## Worked example with crystals of four elements and their mean nearest-neighbour distance, effective electron mass and formation energy

Each row of the table below is one of 9 crystals of four elements. The columns give the mean nearest-neighbour distance, effective electron mass and formation energy, which we calculated with PBE in VASP 6.6.1.

| crystal | mean nearest-neighbour distance (Å) | electron mass (mₑ) | formation energy (eV/atom) |
|---|---|---|---|
| LuYSc2O6 (R32) | 2.11 | 0.5 | −3.424 |
| ZrHf2GeO8 (P2) | 1.99 | 1.0 | −3.002 |
| Mg2HfTiO6 (Fm-3m) | 2.11 | 0.3 | −2.564 |
| Ba3V2CdO9 (P-3m1) | 2.09 | 1.6 | −2.443 |
| Li2GeTeO6 (R3) | 1.93 | 0.5 | −1.533 |
| HfGeN2O (Cm) | 1.86 | 0.5 | −1.295 |
| Sc2AlInN4 (R3m) | 2.21 | 0.4 | −1.099 |
| K2Na3Ag3Se4 (Cm) | 2.77 | 0.3 | −0.750 |
| Zn3Cd2HgS6 (P1) | 2.41 | 0.1 | −0.623 |

Looking down the mean nearest-neighbour distance column, we found the largest value for K2Na3Ag3Se4 (2.77 Å) and the smallest for HfGeN2O (1.86 Å). Next we compared the mean nearest-neighbour distance with the effective electron mass. Crystals with a larger mean nearest-neighbour distance mostly had a smaller effective electron mass, though not in every case.

The trend did not hold for every pair. Ba3V2CdO9 had the larger mean nearest-neighbour distance (2.09 Å against 1.86 Å), yet its effective electron mass (1.6 mₑ) was larger than that of HfGeN2O (0.5 mₑ). A close look at Mg2HfTiO6 and Ba3V2CdO9 was useful. Their mean nearest-neighbour distance was almost equal, 2.11 Å and 2.09 Å, yet the effective electron mass was 0.3 mₑ for Mg2HfTiO6 and 1.6 mₑ for Ba3V2CdO9.